The table below lists the distance to the site's neighbours, density of states near the Fermi level and change in volume per atom of 18 point defects in crystals that contain yttrium, calculated with PBEsol in the unnamed plane-wave code.

| crystal | crystal structure | defect | mean distance to neighbours (Å) | DOS within 0.4 eV of the Fermi level (states/eV per atom) | change in volume (%) |
|---|---|---|---|---|---|
| Ba2YCu3O7 | Pmmm | 8.33% In | 2.0718 | 0.24 | 2.1 |
| YZrN2 | R-3m | Ti-doped, cell of 28 atoms | 2.2320 | 0.24 | −1.3 |
| YRu2Si2 | I4/mmm | Ca-doped, cell of 25 atoms | 3.2121 | 0.50 | 0.4 |
| YPt2Ge2 | Cmme | Zn-doped, cell of 30 atoms | 2.5355 | 0.49 | −0.2 |
| Y2CS | R-3m | P-doped, cell of 28 atoms | 2.6863 | 0.12 | 2.3 |
| Y2Sc3N5 | R-3m | 5% O | 2.3123 | 0.06 | −0.3 |
| SrYCoO4 | I4mm | Ca-doped, cell of 35 atoms | 2.5520 | 0.27 | −0.9 |
| YSc4N5 | I4/mmm | Zr-doped, cell of 50 atoms | 2.2235 | 0.07 | −1.1 |
| YZrHf2 | Pmm2 | 25% W | 3.1444 | 1.16 | −3.8 |
| GdY5 | Amm2 | 25% Sc | 3.4939 | 1.70 | −1.0 |
| Y5Si3 | P6_3/mcm | La-doped, cell of 32 atoms | 3.1204 | 0.69 | 1.1 |
| Y3SnC | Pm-3m | In-doped, cell of 40 atoms | 3.4183 | 0.41 | 0.2 |
| YGa3Pt | I-4m2 | Al-doped, cell of 25 atoms | 2.4839 | 0.39 | 0.3 |
| ErYCu2 | Heusler | Au-doped, cell of 32 atoms | 2.9966 | 1.57 | 1.1 |
| YMgCu | P-62m | 11.1% Lu | 3.1187 | 0.84 | −0.6 |
| YC2 | I4/mmm | La-doped, cell of 24 atoms | 2.6920 | 0.27 | 2.8 |
| Y2Sc2Si3 | P-6m2 | P-doped, cell of 28 atoms | 2.8975 | 0.58 | 1.0 |
| Y3Pt4 | R-3 | In-doped, cell of 28 atoms | 2.9631 | 0.51 | 1.4 |

As a rule, though not in every case, the distance to the site's neighbours is larger where the density of states near the Fermi level is higher. Compare Au-doped ErYCu2 with In-doped Y3SnC: the former has the higher density of states near the Fermi level, at 1.57 states/eV per atom against 0.41 states/eV per atom, but its distance to the site's neighbours of 2.9966 Å is smaller than the 3.4183 Å of In-doped Y3SnC. Of the crystals listed, GdY5 with 25% Sc has the highest density of states near the Fermi level (1.70 states/eV per atom) and Y2Sc3N5 with 5% O the lowest (0.06 states/eV per atom). For the 3 entries that contain nitrogen, the mean density of states near the Fermi level comes to 0.12 states/eV per atom. For all other entries it is 0.65 states/eV per atom.